# Calculated electron affinity and surface energy of films with (111) faces

We calculated the electron affinity and surface energy of 12 films with (111) faces with r2SCAN, using GPAW 26.7.0, and the results are listed below.

```
crystal        crystal structure    film  electron affinity (eV)  surface energy (J/m²)
SrF2(111)               fluorite   9.9 Å                     0.9                  0.434
Rb2SnCl6(111)              Fm-3m   5.8 Å                     3.8                  0.084
CaF2(111)               fluorite  18.8 Å                     0.9                  0.474
Cu2O(111)                  Pn-3m   4.9 Å                     4.3                  0.952
Cs2ZrI6(111)               Fm-3m  20.0 Å                     3.7                  0.062
BaCl2(111)              fluorite   8.4 Å                     1.3                  0.206
Ag2O(111)                  Pn-3m  10.9 Å                     4.5                  0.647
Na2PtH6(111)               Fm-3m  12.5 Å                     1.8                  0.214
Cs2SnBr6(111)              Fm-3m  18.7 Å                     4.6                  0.079
Cs2TeCl6(111)              Fm-3m  12.0 Å                     3.2                  0.075
Rb2S(111)           antifluorite   9.0 Å                     0.8                  0.174
Mg3P2(111)                 Pn-3m   3.5 Å                     2.6                  0.596
```

The electron affinity ranges from 0.8 eV for Rb2S(111) up to 4.6 eV for Cs2SnBr6(111). Knowing the surface energy of one of these crystals tells you little about its electron affinity. The 3 crystals that contain caesium have a mean electron affinity of 3.8 eV. For the others the mean is 2.3 eV.